Table of density and volume per atom for crystals that contain palladium

For 13 crystals that contain palladium, the table shows the density and volume per atom. These were obtained from PET-OMat-S calculations in UPET 0.3.1. The mean atomic mass in the table was not calculated. It is taken from the formula.

| crystal | structure | density (g/cm³) | volume per atom (Å³) | mean atomic mass (u) |
|---|---|---|---|---|
| Fe2PdPtB2 | Fmm2 | 11.1 | 10.821 | 72 |
| CoPd | C2/m | 10.3 | 13.316 | 83 |
| CoPd | P3m1 | 10.3 | 13.323 | 83 |
| Ni3Pd2 | Immm | 10.1 | 12.736 | 78 |
| FePdB | Ima2 | 9.0 | 10.650 | 58 |
| AuPdSn6Bi2 | P2 | 8.9 | 26.802 | 143 |
| CuPdSn2 | Pnnm | 8.4 | 20.038 | 102 |
| CoPd2PtSi4 | Pm | 8.4 | 14.281 | 72 |
| PdGe | zinc blende | 6.6 | 22.511 | 90 |
| Be5Pd | F-43m | 4.7 | 8.926 | 25 |
| CsRbPdIBr5 | Imm2 | 4.3 | 36.760 | 95 |
| K2PdAs2 | Cmcm | 3.8 | 29.280 | 67 |
| Li2PdC2 | P-3m1 | 3.6 | 13.201 | 29 |

Most crystals with a larger volume per atom also have a higher mean atomic mass. The rule is not strict. K2PdAs2 does not fit the pattern when set beside CoPd (C2/m). Its volume per atom is larger (29.280 Å³ against 13.316 Å³). Its mean atomic mass is lower (67 u against 83 u). For CoPd (P3m1) and Li2PdC2, the volume per atom is nearly the same, 13.323 Å³ against 13.201 Å³. The mean atomic mass differs clearly, 83 u against 29 u. The volume per atom ranges from 8.926 Å³ for Be5Pd to 36.760 Å³ for CsRbPdIBr5.